Band gap, lattice parameter c and heat capacity at 300 K of crystals of space group P-4m2 that contain sulfur

The table lists the band gap, lattice parameter c and heat capacity at 300 K of 10 crystals of space group P-4m2 that contain sulfur, calculated with PBEsol in Quantum ESPRESSO.

| crystal | band gap (eV) | c (Å) | isobaric heat capacity at 300 K (J/(K·mol of atoms)) |
|---|---|---|---|
| Cd2TeS | 0.40 | 6.14 | 23.90 |
| Cd2SeS | 0.65 | 5.96 | 23.66 |
| Zn2TeS | 0.87 | 5.69 | 23.56 |
| Zn2SeS | 1.55 | 5.49 | 23.22 |
| ZnHgS2 | 0.44 | 5.69 | 23.09 |
| Hf2SiGeS2 | 0.00 | 7.92 | 22.77 |
| MgHgS2 | 1.04 | 5.65 | 22.74 |
| MgZnS2 | 2.56 | 5.53 | 22.25 |
| ZnBeS2 | 2.93 | 5.15 | 20.59 |
| Be2SeS | 2.29 | 4.98 | 18.98 |

The highest heat capacity at 300 K in the table belongs to Cd2TeS (23.90 J/(K·mol of atoms)), the lowest to Be2SeS (18.98 J/(K·mol of atoms)). On the whole, entries whose heat capacity at 300 K is higher also show a larger lattice parameter c. Despite a heat capacity at 300 K of 23.56 J/(K·mol of atoms), higher than the 22.77 J/(K·mol of atoms) of Hf2SiGeS2, Zn2TeS has a lattice parameter c of 5.69 Å, which is smaller than the 7.92 Å of Hf2SiGeS2. Another exception is Zn2SeS. Compared with MgHgS2, it has a higher heat capacity at 300 K, 23.22 J/(K·mol of atoms) against 22.74 J/(K·mol of atoms), yet a lattice parameter c that is smaller, 5.49 Å against 5.65 Å. For Hf2SiGeS2 and MgHgS2, the heat capacity at 300 K barely differs (22.77 J/(K·mol of atoms), 22.74 J/(K·mol of atoms)), while the lattice parameter c does (7.92 Å, 5.65 Å).

Band gaps calculated with PBEsol are usually smaller than measured ones.